Data for crystals that contain selenium: volume per atom and formation energy

Calculations with LDA in GPAW 26.7.0 were performed for 12 crystals that contain selenium, and the resulting volume per atom and formation energy are collected in the table below. It is usual for LDA to give volumes slightly below the measured ones. The densities are then slightly overestimated.

\begin{tabular}{lrrr}
\hline
crystal & structure & volume per atom (Å³) & formation energy (eV/atom) \\
\hline
Zr2Ge2SeS & P4mm & 17.54 & -1.2629 \\
Zn3CdSeS3 & P3m1 & 20.40 & -0.7625 \\
Cs2YAsSe & P-6m2 & 39.41 & -0.6966 \\
WSe2 & P6\_3/mmc & 19.47 & -0.6129 \\
VCu3Se2S2 & Cmm2 & 19.09 & -0.5821 \\
CdSe & wurtzite & 26.99 & -0.5418 \\
Cd2HgSeS2 & P3m1 & 25.11 & -0.5137 \\
AlCuHg2Se4 & I-4 & 24.04 & -0.4222 \\
SnPbTeSe & I-4m2 & 28.90 & -0.3584 \\
CdCu2SnSe4 & I-42m & 23.22 & -0.3329 \\
AgSe & C2/c & 20.06 & -0.0168 \\
Ag2Se & antifluorite & 20.00 & 0.0590 \\
\hline
\end{tabular}

In this set, the volume per atom is largest for Cs2YAsSe and smallest for Zr2Ge2SeS, with values of 39.41 Å³ and 17.54 Å³. No consistent connection is found between the volume per atom and the formation energy of the crystals listed. Zn3CdSeS3 (volume per atom 20.40 Å³, formation energy -0.7625 eV/atom) and Ag2Se (volume per atom 20.00 Å³, formation energy 0.0590 eV/atom) agree closely in the first property but not in the second.